## The band gaps of crystals of space group R-3c that contain oxygen

For 12 crystals of space group R-3c that contain oxygen, the band gaps were computed with r2SCAN in GPAW 26.7.0, and the results appear in the table. The atomic positions and cells came from an earlier relaxation with PBEsol. The average atomic mass came from the formula alone, not from the calculations.

| crystal | mean atomic mass (u) | band gap (eV) |
|---|---|---|
| LaFeO3 | 48.55 | 0.000 |
| ZnCO3 | 25.08 | 4.357 |
| TaAgO3 | 67.36 | 2.143 |
| Ga2O3 | 37.49 | 3.471 |
| MgGeO3 | 28.99 | 3.254 |
| LiOsO3 | 49.03 | 0.000 |
| YAlO3 | 32.78 | 5.721 |
| ScBO3 | 20.75 | 4.876 |
| TeO3 | 43.90 | 1.774 |
| MgCO3 | 16.86 | 5.757 |
| V2O3 | 29.98 | 0.000 |
| MgSiO3 | 20.08 | 4.608 |

The series MgCO3 5.757 eV, MgSiO3 4.608 eV, MgGeO3 3.254 eV replaced one element by the next one down its group, and the band gap dropped with each step. The mean atomic mass and the band gap tended to move in opposite directions in this table. A counterexample came from TaAgO3 and V2O3: with 67.36 u the mean atomic mass of TaAgO3 was higher than the 29.98 u of V2O3, but its band gap of 2.143 eV was larger than 0.000 eV. The expected order also failed to hold for YAlO3 and ZnCO3. It was YAlO3 that had the higher mean atomic mass, 32.78 u against 25.08 u, but the band gap of YAlO3 was larger, 5.721 eV against 4.357 eV for ZnCO3. The mean band gap was 4.540 eV for the 3 crystals that contain magnesium and 2.482 eV for the remainder.